## Crystals that contain niobium and their calculated volume per atom and density of states near the Fermi level

For 9 crystals that contain niobium we calculated the volume per atom and density of states near the Fermi level with rMS-RPBEl, using VASP 6.6.1, and the results are collected in the table below. The column of mean atomic masses is derived from the formulas, not from the calculations.

| crystal | structure | volume per atom (Å³) | DOS within 0.2 eV of the Fermi level (states/eV per atom) | mean atomic mass (u) |
|---|---|---|---|---|
| NbSe | NiAs type | 17.6 | 0.73 | 86 |
| NbTe | NiAs type | 21.1 | 0.72 | 110 |
| NbS | NiAs type | 15.5 | 0.65 | 62 |
| NbW | Cmmm | 16.6 | 0.63 | 138 |
| ZrNbN2 | P4/mmm | 11.4 | 0.44 | 53 |
| Nb2N | P-31m | 13.4 | 0.38 | 67 |
| NbAu2 | P6/mmm | 16.9 | 0.32 | 162 |
| NbSi2 | I4/mmm | 14.7 | 0.30 | 50 |
| NbN | WC type | 10.9 | 0.11 | 53 |

Of all the crystals listed, NbSe has the highest density of states near the Fermi level (0.73 states/eV per atom) and NbN the lowest (0.11 states/eV per atom). As a rule, though not in every case, the crystals with a larger volume per atom are also those with a higher density of states near the Fermi level. NbAu2 and NbS go against this tendency: with a volume per atom of 16.9 Å³, NbAu2 exceeds NbS (15.5 Å³) in this respect, yet its density of states near the Fermi level, 0.32 states/eV per atom, is lower than that of NbS, 0.65 states/eV per atom. NbW and NbAu2 have nearly the same volume per atom (16.6 Å³ and 16.9 Å³), yet their density of states near the Fermi level differs clearly, 0.63 states/eV per atom against 0.32 states/eV per atom. For the 3 crystals that contain nitrogen, the mean density of states near the Fermi level comes to 0.31 states/eV per atom, and for the rest it comes to 0.56 states/eV per atom.